For 10 crystals that contain indium, we calculated the shear modulus, density and volume per atom with SevenNet-l3i5, running SevenNet. Here is what came out.

| crystal | shear modulus (GPa) | density (g/cm³) | volume per atom (Å³) |
|---|---|---|---|
| ScIn3Si4O14 (C2) | 62.07 | 4.46 | 12.3 |
| RbKIn2B2P4H2O18 (P1) | 28.37 | 3.41 | 12.8 |
| Li4In2SnPb (R-3m) | 8.78 | 5.86 | 20.7 |
| AlGa2In2As2P3 (Cm) | 34.47 | 4.42 | 24.0 |
| GaInSe2 (P2/m) | 20.11 | 5.81 | 24.5 |
| Al2GaIn5As2P6 (Cm) | 34.05 | 4.31 | 24.9 |
| GaIn2As2P (Cm) | 29.60 | 5.00 | 26.6 |
| Al2GaInSb2As2 (Pm) | 21.58 | 4.65 | 28.2 |
| GaInBiP (Cm) | 18.41 | 5.97 | 29.5 |
| Ga4InSb5 (Cm) | 16.31 | 5.38 | 30.9 |

The shear modulus is highest for ScIn3Si4O14 and lowest for Li4In2SnPb, with values of 62.07 GPa and 8.78 GPa. As a rough rule here, the higher the shear modulus, the lower the density. A case that breaks the pattern is ScIn3Si4O14 next to RbKIn2B2P4H2O18. Its shear modulus is higher, 62.07 GPa compared with 28.37 GPa, and still its density is higher, 4.46 g/cm³ compared with 3.41 g/cm³.